Films with (100) faces: density of states near the Fermi level and work function

All 6 films with (100) faces in the table were run through SIESTA 5.4.2 with revPBE to obtain their density of states near the Fermi level and work function. Before these calculations, all crystal structures had been relaxed with PBE.

```
crystal       crystal structure    film  DOS within 0.2 eV of the Fermi level (states/eV per atom)  work function (eV)
WO2(100)                 rutile  12.5 Å                                                      0.295               5.636
ZrMoTe8(100)               P422  19.7 Å                                                      0.619               4.641
Ni2SiGe(100)               P2_1   4.7 Å                                                      0.409               4.317
Pd2SiGe(100)             Pmn2_1   5.2 Å                                                      0.376               4.309
Hf4CuAu(100)               C2/m  11.4 Å                                                      1.576               3.278
La2Sb(100)               I4/mmm   4.7 Å                                                      1.766               1.602
```

Range of work function: from 1.602 eV for La2Sb(100) up to 5.636 eV for WO2(100). Set side by side, work function and density of states near the Fermi level mostly run against each other, a larger work function going with a lower density of states near the Fermi level. Compared with Pd2SiGe(100), ZrMoTe8(100) has a larger work function, 4.641 eV against 4.309 eV, and nevertheless a higher density of states near the Fermi level, 0.619 states/eV per atom against 0.376 states/eV per atom.